**Computed net spin moments per atom for crystals that contain cobalt**

We calculated the net spin moments per atom of 8 crystals that contain cobalt with r2SCAN, using GPAW, and list them in the following table. Crystal structures were taken from earlier PBE relaxations. Mean atomic masses follow directly from the formulas and are not calculation results.

```
crystal              mean atomic mass (u)  net moment per atom (μB)
Ti3Co3Si2Ge (P-62m)                 49.91                       0.1
NaCoCuS2 (P3m1)                     41.92                       0.6
ZnCo3F8 (P2/m)                      32.85                       0.8
CoF2 (rutile)                       32.31                       1.0
Co4AgRh (P-6)                       74.42                       1.4
FeCo2Si (Heusler)                   50.45                       1.5
Fe2CoAg (Pmmm)                      69.62                       1.9
Fe4Co2AgAu (Pmmm)                   80.76                       1.9
```

The mean atomic mass of Ti3Co3Si2Ge (49.91 u) is close to that of FeCo2Si (50.45 u), yet their net spin moment per atom values differ clearly (0.1 μB and 1.5 μB). In most cases, the higher the mean atomic mass, the larger the net spin moment per atom. Ti3Co3Si2Ge runs against this trend: its mean atomic mass is higher than that of CoF2 (49.91 u against 32.31 u), yet its net spin moment per atom is smaller (0.1 μB against 1.0 μB).